### Films that contain oxygen compared by surface energy and minimum direct gap

In this section we look at 16 films that contain oxygen, whose surface energy and minimum direct gap were calculated with PBE in GPAW and are given in the table below.

```
crystal        crystal structure    film  surface energy (J/m²)  minimum direct gap (eV)
LuYO3(11-20)                P3m1   5.5 Å                  1.465                     2.32
NbAlO4(010)                 Cmmm   6.6 Å                  0.223                     2.88
MgO(0001)               P6_3/mmc   8.5 Å                  0.783                     3.49
KBrO3(11-20)                 R3m  12.1 Å                  0.115                     4.20
SnO2(100)                 rutile  12.0 Å                  1.081                     1.38
ZrHfO4(010)               P2_1/c   9.8 Å                  1.133                     4.05
ZrO2(010)                 P2_1/c  10.5 Å                  2.202                     1.98
AlInO3(001)                 C2/m  11.7 Å                  1.373                     0.93
Ba2SO(11-20)                P3m1   6.9 Å                  0.223                     2.05
Si3GeO8(001)                Immm   9.2 Å                  1.048                     2.16
CdO(110)             zinc blende   5.5 Å                  0.716                     0.82
LuNbO4(001)                 P2_1  16.0 Å                  1.703                     2.62
Sr4Bi2O(100)              I4/mmm  10.1 Å                  0.655                     0.16
MgSiO3(11-20)                R3c   4.9 Å                  1.017                     3.20
CaV2O6(110)                 C2/m   3.5 Å                  0.337                     2.67
ZrSO(001)                  P2_13   5.7 Å                  1.072                     2.48
```

The minimum direct gap is largest for KBrO3(11-20), where it reaches 4.20 eV, and smallest for Sr4Bi2O(100), where it comes to 0.16 eV. For these crystals, knowing the surface energy tells us little about the minimum direct gap, since the two are not clearly related here.